Formation energy, longitudinal speed of sound, band gap and mean nearest-neighbour distance of crystals that contain silicon

The table below gives the formation energy, longitudinal speed of sound, band gap and mean nearest-neighbour distance of 7 crystals that contain silicon, calculated with rVV10 in the unnamed code.

| crystal | structure | formation energy (eV/atom) | longitudinal speed of sound (km/s) | band gap (eV) | mean nearest-neighbour distance (Å) |
|---|---|---|---|---|---|
| ZnAl2SiAs4 | I-42m | -0.3318 | 5.438 | 1.04 | 2.4374 |
| CaAlSiH | P3m1 | -0.4178 | 6.803 | 0.50 | 2.0907 |
| ZnAlGaSiAs4 | I-4 | -0.2889 | 5.164 | 0.66 | 2.4394 |
| BaAlSiH | P3m1 | -0.4894 | 5.175 | 0.78 | 2.1540 |
| SrAlSiH | P3m1 | -0.4705 | 5.845 | 0.73 | 2.1226 |
| Co3IrSi4 | R3 | -0.4595 | 6.313 | 0.00 | 2.3532 |
| ZnGa2SiAs4 | I-42m | -0.2481 | 4.919 | 0.23 | 2.4417 |

Of all entries, ZnGa2SiAs4 shows the lowest longitudinal speed of sound, 4.919 km/s, while CaAlSiH shows the highest, 6.803 km/s. In most cases, a crystal whose mean nearest-neighbour distance is larger has a lower longitudinal speed of sound. Compare ZnAl2SiAs4 with BaAlSiH: the mean nearest-neighbour distance is 2.4374 Å for ZnAl2SiAs4 and 2.1540 Å for BaAlSiH, so ZnAl2SiAs4 has the larger mean nearest-neighbour distance. Its longitudinal speed of sound, however, is higher, 5.438 km/s against 5.175 km/s.